Using VASP with PBE+D3(BJ), the volume per atom, density and formation energy were calculated for 19 crystals of three elements, and the results are collected in the table below. The mean atomic mass is included for comparison. It is found from the formula rather than from the calculations.

```
crystal            volume per atom (Å³)  mean atomic mass (u)  density (g/cm³)  formation energy (eV/atom)
Al2SeS (P-3m1)                     22.9                    41             2.99                     −0.7768
InB5N6 (Amm2)                      10.5                    21             3.33                     −0.5508
CaHgCl4 (P-4m2)                    25.7                    64             4.11                     −1.5433
HfSn4S10 (P-3m1)                   22.3                    65             4.83                     −0.7622
Al3Ga5Te8 (P3m1)                   30.0                    91             5.01                     −0.3024
As2PBr (P3m1)                      21.3                    65             5.09                     −0.0400
InAlN2 (Amm2)                      13.8                    42             5.12                     −0.2359
GaInTe2 (P6_3mc)                   32.6                   110             5.61                     −0.2646
WMo3S8 (Cmcm)                      17.3                    61             5.82                     −0.9940
TiSn2Se6 (R-3)                     24.0                    84             5.84                     −0.5430
TaMoS4 (C2/m)                      18.0                    68             6.23                     −1.0768
Sb4Te5S (Pm)                       30.3                   116             6.34                     −0.1429
BiSeCl (Pnma)                      27.5                   108             6.51                     −0.7174
BiSb5Se6 (P3m1)                    27.2                   108             6.57                     −0.2495
Cu2Sb2Se5 (P-3m1)                  21.3                    85             6.64                     −0.1459
NbSnTe4 (P3m1)                     28.2                   120             7.08                     −0.1853
MnBi2Te4 (R-3m)                    30.5                   140             7.65                     −0.2063
ZnHg2Se3 (C2)                      24.3                   117             8.01                     −0.2832
Cu2Au2O5 (P-3m1)                   11.2                    67             9.90                      0.0827
```

The volume per atom ranges from 10.5 Å³ for InB5N6 up to 32.6 Å³ for GaInTe2. As a rough trend, the volume per atom is larger for crystals whose mean atomic mass is higher.

Cu2Au2O5 and Al2SeS go against this tendency. Cu2Au2O5 has the higher mean atomic mass of the two (67 u against 41 u), but its volume per atom (11.2 Å³) is smaller than that of Al2SeS (22.9 Å³). Another case that does not fit is the comparison of Cu2Sb2Se5 with CaHgCl4. Here Cu2Sb2Se5 reaches a higher mean atomic mass of 85 u, compared with 64 u for CaHgCl4, and yet its volume per atom of 21.3 Å³ is smaller than the 25.7 Å³ of CaHgCl4. If the table is split, the 5 crystals that contain tellurium give a mean volume per atom of 30.3 Å³, and the remaining crystals give 20.5 Å³.